In this section I turn to 9 crystals of space group R-3m. Their mean nearest-neighbour distance and density, as listed below, come from calculations with PBE+D3(BJ) that I carried out in VASP 6.6.1. The mean atomic mass is derived from the formula of each crystal and not from the calculations.

```
crystal,mean atomic mass (u),mean nearest-neighbour distance (Å),density (g/cm³)
P,31.0,2.30,3.4
LiICl2,51.2,2.32,2.7
ZrCl,63.3,2.62,4.7
Al2Te2Se,77.6,2.69,5.2
Sc2GeTe2Se2,82.2,2.67,5.0
PbBi6S10,104.8,2.80,6.8
HgBr2,120.1,2.84,6.6
PbBi6Se10,132.4,2.92,7.8
PbBi6Te10,161.0,3.12,7.9
```

There is a tendency, though not a strict one, for the mean atomic mass to increase with the mean nearest-neighbour distance. A counterexample: Al2Te2Se (mean nearest-neighbour distance 2.69 Å, mean atomic mass 77.6 u) and Sc2GeTe2Se2 (mean nearest-neighbour distance 2.67 Å, mean atomic mass 82.2 u). The mean nearest-neighbour distance of Al2Te2Se is larger, yet its mean atomic mass is lower. Going down the group in the series PbBi6S10 2.80 Å, PbBi6Se10 2.92 Å, PbBi6Te10 3.12 Å, I find that the mean nearest-neighbour distance increases at every step.